Calculated volume per atom, band gap and elastic constant C11 of crystals that contain zinc

The table below holds the volume per atom, band gap and elastic constant C11 for 8 crystals that contain zinc. All values are computed with PBEsol in VASP.

```
crystal,structure,volume per atom (Å³),band gap (eV),C11 (GPa)
ZrZnIr2,Heusler,15.412,0.000,293
Zr4Zn3SnO12,Im-3,12.023,3.437,339
LiZn2Ru,Heusler,13.073,0.000,144
HfZn2O4,spinel,11.550,2.563,208
ZnS,zinc blende,19.236,2.087,106
ZnSiN2,P3m1,10.450,0.718,320
Zn3TeSe2,I-4m2,24.193,0.987,103
Na2ZnGe,F-43m,18.959,0.000,59
```

I see a tendency for crystals with a higher elastic constant C11 to have a smaller volume per atom, with some exceptions. Against this tendency, the volume per atom of ZrZnIr2 (15.412 Å³) is larger than that of LiZn2Ru (13.073 Å³), although ZrZnIr2 has a higher elastic constant C11 (293 GPa against 144 GPa). In this table Zr4Zn3SnO12 reaches the highest elastic constant C11, 339 GPa, while Na2ZnGe has the lowest elastic constant C11, 59 GPa. The band gaps here come from PBEsol, and they are usually smaller than what is measured.